We calculated the distance to the site's neighbours and substitution energy of 8 oxygen-doped crystals that contain nitrogen with MACE-MPA-0, using MACE 0.3.16. The results are shown in the table below.

\begin{tabular}{lrrrr}
\hline
crystal & crystal structure & defect & mean distance to neighbours (Å) & substitution energy (eV) \\
\hline
Mg2SiSnN4 & I-4 & O-doped, cell of 32 atoms & 1.8324 & -2.71 \\
Si3N4 & I-43d & O-doped, cell of 28 atoms & 1.8415 & -1.92 \\
Si3Ge3N8 & Pm & O-doped, cell of 28 atoms & 1.8761 & -1.81 \\
HfN & zinc blende & O-doped, cell of 32 atoms & 2.0547 & -2.35 \\
GaIn3N4 & P3m1 & O-doped, cell of 32 atoms & 2.2543 & -2.71 \\
TaNbN2 & Imm2 & O-doped, cell of 32 atoms & 2.2603 & -0.49 \\
Zr2N & P4\_2/mnm & O-doped, cell of 24 atoms & 2.2977 & -1.59 \\
Hf5C3N2 & R-3m & O-doped, cell of 30 atoms & 2.3762 & -3.44 \\
\hline
\end{tabular}

Of all the crystals in the table, O-doped TaNbN2 has the highest substitution energy, at -0.49 eV, and O-doped Hf5C3N2 has the lowest substitution energy, at -3.44 eV. In this table, the distance to the site's neighbours and the substitution energy do not seem to be related in any clear way. Looking only at the distance to the site's neighbours, we could hardly tell O-doped GaIn3N4 (2.2543 Å) from O-doped TaNbN2 (2.2603 Å). Their substitution energy, however, is clearly different, with -2.71 eV for O-doped GaIn3N4 and -0.49 eV for O-doped TaNbN2.